For 7 crystals of space group Pmmn, formation energy, volume per atom and density were calculated with SevenNet-l3i5+D3(BJ) using SevenNet 0.13.0. The results are listed below.

| crystal | formation energy (eV/atom) | volume per atom (Å³) | density (g/cm³) |
|---|---|---|---|
| ZrHfO4 | -3.476 | 11.3 | 8.2 |
| Ta2O5 | -2.824 | 14.0 | 7.5 |
| Nb2O5 | -2.496 | 14.5 | 4.4 |
| CsNa2BO3 | -2.041 | 14.4 | 3.9 |
| ZrHfS4 | -1.482 | 20.3 | 5.4 |
| ZrHfSe4 | -1.101 | 23.5 | 6.9 |
| WMoS4 | -0.994 | 17.4 | 6.5 |

WMoS4 has the highest formation energy, -0.994 eV/atom, and ZrHfO4 the lowest, -3.476 eV/atom. Volume per atom generally follows formation energy: crystals whose formation energy is higher mostly have a larger volume per atom. CsNa2BO3 and Nb2O5 do not fit this pattern. Formation energy is higher for CsNa2BO3 (-2.041 eV/atom against -2.496 eV/atom), while its volume per atom is smaller (14.4 Å³ against 14.5 Å³).